# Values of ionisation energy, minimum direct gap and electron affinity in a set of sheets that contain hafnium

We calculated the ionisation energy, minimum direct gap and electron affinity of 6 sheets that contain hafnium with HSE03, using VASP, and list them in the following table. The geometries come from a prior relaxation with PBE+D3(BJ).

| crystal | form | ionisation energy (eV) | minimum direct gap (eV) | electron affinity (eV) |
|---|---|---|---|---|
| Hf2TiSnS8 | single layer | 6.8 | 1.6 | 5.532 |
| HfNCl | 2 layers | 6.8 | 3.0 | 3.716 |
| Hf2TiS6 | 2 layers | 6.5 | 1.2 | 5.420 |
| HfSeS | 2 layers | 6.1 | 2.2 | 4.964 |
| ZrHfSe4 | 2 layers | 5.8 | 0.8 | 5.037 |
| HfIN | 2 layers | 5.4 | 2.7 | 3.831 |

- Crystals with a larger electron affinity tend to have a smaller minimum direct gap.
- Compared with ZrHfSe4, Hf2TiSnS8 has a larger electron affinity (5.532 eV versus 5.037 eV) and yet a larger minimum direct gap (1.6 eV versus 0.8 eV).
- Of all entries, HfNCl has the largest minimum direct gap, at 3.0 eV, and ZrHfSe4 the smallest minimum direct gap, at 0.8 eV.